Calculated mean nearest-neighbour distance, minimum direct gap and surface energy of films with (11-20) faces that contain phosphorus

We calculated the mean nearest-neighbour distance, minimum direct gap and surface energy of 10 films with (11-20) faces that contain phosphorus with LDA, using GPAW, and collect the results in the table below.

| crystal | crystal structure | film | mean nearest-neighbour distance (Å) | minimum direct gap (eV) | surface energy (J/m²) |
|---|---|---|---|---|---|
| BP(11-20) | wurtzite | 7.9 Å | 1.891 | 1.518 | 2.030 |
| Al2PN(11-20) | P3m1 | 5.2 Å | 1.954 | 1.553 | 0.891 |
| ZnCdPF(11-20) | P-6m2 | 8.1 Å | 2.275 | 1.133 | 0.394 |
| GaP(11-20) | wurtzite | 3.8 Å | 2.285 | 1.923 | 0.763 |
| Al2GaAsP2(11-20) | P3m1 | 3.9 Å | 2.304 | 2.055 | 0.805 |
| AlP(11-20) | wurtzite | 9.6 Å | 2.322 | 1.839 | 0.998 |
| Ga2AsP(11-20) | R3m | 7.8 Å | 2.357 | 1.570 | 0.858 |
| AlInAsP(11-20) | R3m | 4.0 Å | 2.371 | 1.950 | 0.649 |
| BaCuP(11-20) | P6_3/mmc | 8.2 Å | 2.516 | 0.256 | 0.860 |
| Ba2PCl(11-20) | R-3m | 4.6 Å | 2.935 | 1.222 | 0.589 |

Of all entries, the minimum direct gap is largest for Al2GaAsP2(11-20), at 2.055 eV, and smallest for BaCuP(11-20), at 0.256 eV. The mean nearest-neighbour distance and the minimum direct gap vary largely independently of one another in the present data. Averaged over the 4 crystals that contain aluminium, the minimum direct gap is 1.849 eV, against 1.270 eV for the others. A comparison of ZnCdPF(11-20) and GaP(11-20) reveals a clear difference in minimum direct gap (1.133 eV and 1.923 eV) despite nearly equal values of the mean nearest-neighbour distance (2.275 Å and 2.285 Å).